Below are calculated values of the gap between filled and empty levels and maximum atomic spin moment for 13 point defects in crystals that contain sulfur. The method is PBE, and the program is SIESTA 5.4.2. The geometry of each crystal was relaxed beforehand, using PBEsol.

```
crystal     crystal structure                                                      defect  gap between filled and empty levels (eV)  max. spin moment of an atom (μB)
Mn2SiS4                  Pnma                                  Ga-doped, cell of 28 atoms                                     0.000                             4.527
MnCr2S4                spinel                            S interstitial, cell of 29 atoms                                     0.193                             4.221
TiNiBi2S6                  R3                                  Hg-doped, cell of 40 atoms                                     0.000                             1.062
NbCu3S4                 P-43m                         Nb-on-Cu antisite, cell of 32 atoms                                     0.031                             0.954
Zn2Hg2SeS3               P3m1  Se-on-Hg antisite (next to 3 S and 1 Se), cell of 32 atoms                                     0.163                             0.932
MgAg2SiS4                 I-4                          Si-on-S antisite, cell of 32 atoms                                     0.140                             0.909
CaSO4                    Cmcm                                                       25% Y                                     0.000                             0.587
Al2CdS4                   I-4                  Al vacancy (site 2 of 2), cell of 34 atoms                                     0.162                             0.585
Mg8SeS7                  P3m1                                                     4.76% P                                     0.000                             0.585
MgS                    P6_3mc                                   N-doped, cell of 48 atoms                                     0.097                             0.541
Sb2S2IBr                    –                                             16.7% Se, sheet                                     0.105                             0.360
SiSnSe2S2                  C2                                                      25% Cl                                     0.073                             0.333
Cu8SO3                  P-42m            S-on-Cu antisite (next to 2 O), cell of 24 atoms                                     0.000                             0.170
```

Knowing the maximum atomic spin moment of a crystal here says little about its gap between filled and empty levels.